Here are 9 point defects in crystals that contain hafnium with their defect formation energy, gap between filled and empty levels and outward shift of the neighbours. The values were calculated with r2SCAN, using VASP.

```
crystal     crystal structure                                               defect  defect formation energy (eV)  gap between filled and empty levels (eV)  mean outward shift of neighbours (Å)
HfSiSn2O8                Immm                         Sn vacancy, cell of 23 atoms                         11.37                                      0.00                                  0.17
Zr3HfO8                 I-42m           Zr vacancy (8-fold site), cell of 23 atoms                         18.56                                      0.00                                  0.15
Hf2N2O                 I4/mmm                         Hf vacancy, cell of 24 atoms                         14.76                                      0.00                                  0.09
HfTiO4                   P2_1                  Hf-on-Ti antisite, cell of 24 atoms                         -1.72                                      3.24                                  0.06
Zr2HfS6                 P-3m1                  Zr-on-Hf antisite, cell of 36 atoms                         -0.20                                      0.18                                  0.02
Hf2Sn2SeS7                 Cm     Se-on-S antisite (site 1 of 5), cell of 24 atoms                          0.35                                      0.48                                  0.01
SrHfCu10               P6/mmm           Cu vacancy (site 2 of 3), cell of 35 atoms                          1.04                                      0.00                                  0.00
ZrHfSe4                     –           Hf-on-Zr antisite, sheet, cell of 24 atoms                          0.04                                      0.97                                 -0.02
ZrHfSn2O8                  Pm  O vacancy (next to 2 Sn and 1 Zr), cell of 23 atoms                          4.18                                      1.76                                 -0.05
```

There is a tendency for a larger gap between filled and empty levels to go with a lower defect formation energy. It is a tendency, not a strict rule. An example that does not fit is the O vacancy in ZrHfSn2O8, whose gap between filled and empty levels of 1.76 eV is larger than the 0.18 eV of the Zr-on-Hf antisite in Zr2HfS6, while its defect formation energy, at 4.18 eV, is higher than the -0.20 eV of the Zr-on-Hf antisite in Zr2HfS6. These are neutral defects, with energies given for exchange of atoms with the pure elements.